This table covers 10 point defects in crystals that contain cobalt. For each one it gives the maximum atomic spin moment, density of states near the Fermi level and distance to the site's neighbours. We calculated these with PBE, using VASP.

| crystal | crystal structure | defect | max. spin moment of an atom (μB) | DOS within 0.4 eV of the Fermi level (states/eV per atom) | mean distance to neighbours (Å) |
|---|---|---|---|---|---|
| Fe3Co2Ni | P4/mmm | Cu-doped, cell of 24 atoms | 2.79 | 0.94 | 2.487 |
| AlFeCo2 | Heusler | Ni-doped, cell of 32 atoms | 2.74 | 0.48 | 2.465 |
| MnCo2Ge | Heusler | 25% Ni | 3.23 | 0.53 | 2.503 |
| AlCo2Si2 | P-3m1 | Fe-doped, cell of 30 atoms | 2.64 | 0.37 | 2.367 |
| CoCuPt2 | Pmmm | 25% Pd | 2.01 | 0.98 | 2.689 |
| MnCo4Ni3 | P-4m2 | 16.7% Cu | 3.04 | 1.18 | 2.518 |
| TiNbCo4 | F-43m | Cr-doped, cell of 24 atoms | 2.51 | 1.51 | 2.763 |
| CoRh | WC type | 8.33% Pd | 1.96 | 1.22 | 2.681 |
| Co | P6_3/mmc | 6.25% Fe | 2.56 | 1.03 | 2.500 |
| ScCo2 | cubic Laves | 25% Zr | 0.99 | 1.22 | 2.891 |

The largest distance to the site's neighbours belongs to ScCo2 with 25% Zr, with 2.891 Å. The smallest distance to the site's neighbours belongs to Fe-doped AlCo2Si2, with 2.367 Å. The distance to the site's neighbours and the density of states near the Fermi level tend to rise together. A crystal with a larger distance to the site's neighbours usually has a higher density of states near the Fermi level too.

CoCuPt2 with 25% Pd and MnCo4Ni3 with 16.7% Cu go against this trend. The distance to the site's neighbours of CoCuPt2 with 25% Pd is larger (2.689 Å against 2.518 Å). But its density of states near the Fermi level is lower (0.98 states/eV per atom against 1.18 states/eV per atom). The distance to the site's neighbours of MnCo2Ge with 25% Ni (2.503 Å) is close to that of Co with 6.25% Fe (2.500 Å). The density of states near the Fermi level is not close, though. It is 0.53 states/eV per atom for MnCo2Ge with 25% Ni and 1.03 states/eV per atom for Co with 6.25% Fe.